## Calculated density of states near the Fermi level and work function for films with (010) faces that contain silicon

This table holds the density of states near the Fermi level and work function of 11 films with (010) faces that contain silicon. The numbers come from PBEsol calculations run in GPAW. Structure relaxation was a separate step. It used another method, PBE.

```
crystal	crystal structure	film	DOS within 0.2 eV of the Fermi level (states/eV per atom)	work function (eV)
PdPt4Si2Ge(010)	–	12 Å, Pd at the surface	0.326	4.89
PdSi(010)	Pnma	8.7 Å	0.413	4.75
TiTaSi4(010)	Amm2	7.1 Å	0.478	4.73
MoSiGe(010)	P2_1/m	5.1 Å	0.591	4.69
Ti5Si8Ge2(010)	–	10 Å, Ge at the surface	0.523	4.64
HfTaSi(010)	Amm2	7.1 Å	0.853	4.56
Pt4Si2GeSn(010)	–	12 Å, Sn at the surface	0.434	4.52
WSiGe(010)	Cmcm	12.1 Å	0.513	4.34
Hf2W10Si15Ge3(010)	–	12 Å, Hf at the surface	0.666	4.22
ZrSi(010)	Pnma	3.8 Å	0.622	3.95
ZrHfSi2(010)	Pmc2_1	10.6 Å	0.652	3.93
```

Crystals with a higher density of states near the Fermi level tend to have a smaller work function. Take MoSiGe(010) and Pt4Si2GeSn(010). The density of states near the Fermi level of MoSiGe(010) is higher (0.591 states/eV per atom vs. 0.434 states/eV per atom), but its work function is larger (4.69 eV vs. 4.52 eV). This goes against the trend. The density of states near the Fermi level is highest for HfTaSi(010) (0.853 states/eV per atom) and lowest for PdPt4Si2Ge(010) (0.326 states/eV per atom).